For 10 point defects in crystals that contain selenium, the table gives the distance to the site's neighbours, maximum gap near the Fermi level and change in volume per atom as calculated with r2SCAN+D3(BJ) in the unnamed code.

| crystal | crystal structure | defect | mean distance to neighbours (Å) | max. gap near the Fermi level (eV) | change in volume (%) |
|---|---|---|---|---|---|
| InSe | R3m | C-doped, cell of 28 atoms | 2.149 | 0.48 | -3.6 |
| GaSe | P-6m2 | Cu-doped, cell of 32 atoms | 2.340 | 0.82 | -1.8 |
| W2Mo3Se7S3 | Cm | As-doped, cell of 30 atoms | 2.530 | 0.84 | -0.7 |
| GeSe2 | I-42d | In-doped, cell of 48 atoms | 2.580 | 1.77 | -0.3 |
| GaInTeSe | R3m | 25% Si | 2.646 | 0.51 | -0.6 |
| Sb2Te2Se | R-3m | Si-doped, cell of 35 atoms | 2.672 | 0.22 | -2.3 |
| WMoSe2S2 | Cm | Sb-doped, cell of 36 atoms | 2.712 | 0.83 | 1.2 |
| WTeSe | P-6m2 | Nb-doped, cell of 24 atoms | 2.760 | 0.34 | 1.2 |
| Hf3Se5S | P3m1 | Br-doped, cell of 36 atoms | 2.785 | 0.52 | -0.2 |
| Sb2TeSe2 | R3m | Pb-doped, cell of 35 atoms | 3.043 | 0.57 | 0.4 |

The distance to the site's neighbours ranges from 2.149 Å for C-doped InSe to 3.043 Å for Pb-doped Sb2TeSe2. The table shows a tendency for distance to the site's neighbours and change in volume per atom to rise together. The tendency does not hold for Si-doped Sb2Te2Se and As-doped W2Mo3Se7S3. With 2.672 Å against 2.530 Å, Si-doped Sb2Te2Se has the larger distance to the site's neighbours, yet its change in volume per atom (-2.3 %) is smaller than that of As-doped W2Mo3Se7S3 (-0.7 %). The 4 crystals that contain tellurium have a mean distance to the site's neighbours of 2.780 Å, the others one of 2.516 Å.